Results for crystals that contain manganese: density of states near the Fermi level, degree of spin polarisation near the Fermi level and net spin moment per atom

Listed below are 14 crystals that contain manganese together with their density of states near the Fermi level, degree of spin polarisation near the Fermi level and net spin moment per atom, as calculated with RPBE using GPAW. The geometries had been optimized with PBEsol prior to the calculations reported here. The mean atomic mass follows from the chemical formula, so it does not depend on the calculations.

| crystal | structure | DOS within 0.2 eV of the Fermi level (states/eV per atom) | degree of spin polarisation (%) | net moment per atom (μB) | mean atomic mass (u) |
|---|---|---|---|---|---|
| Sr2TiMnTe6 | P-3m1 | 0.57 | 14.88 | 0.315 | 104 |
| Rb2MnAgF6 | Fm-3m | 0.22 | 100.00 | 0.400 | 45 |
| MnCoB2 | Pmn2_1 | 0.50 | 47.96 | 0.469 | 34 |
| MnCu2SnTe4 | I-42m | 0.26 | 0.66 | 0.568 | 101 |
| MnCu2SnSe4 | I-42m | 0.19 | 10.00 | 0.594 | 77 |
| Mn3In2Ru3C2 | P-4m2 | 0.65 | 24.91 | 0.597 | 72 |
| MnNiSeS | Pmc2_1 | 0.40 | 84.76 | 0.755 | 56 |
| BaYMn2O5 | P4/mmm | 0.26 | 15.87 | 0.878 | 46 |
| MnCoO3 | R-3 | 0.62 | 59.24 | 1.167 | 32 |
| MnNiPdPt | Pmmm | 0.87 | 2.59 | 1.173 | 104 |
| Mn3Co3Sn2 | P-4m2 | 1.05 | 58.44 | 1.502 | 72 |
| MnCoNiPd | Pmm2 | 0.76 | 41.81 | 1.549 | 70 |
| Mn3Fe3Sn2 | P4mm | 0.64 | 12.55 | 1.637 | 71 |
| MnSe | NiAs type | 0.71 | 3.04 | 1.974 | 67 |

The net spin moment per atom and the density of states near the Fermi level tend to rise together: where the net spin moment per atom is larger, the density of states near the Fermi level is mostly higher too. One counterexample is MnCu2SnSe4, whose net spin moment per atom of 0.594 μB is larger than that of Sr2TiMnTe6 (0.315 μB). Its density of states near the Fermi level of 0.19 states/eV per atom is nevertheless lower than the 0.57 states/eV per atom found for Sr2TiMnTe6.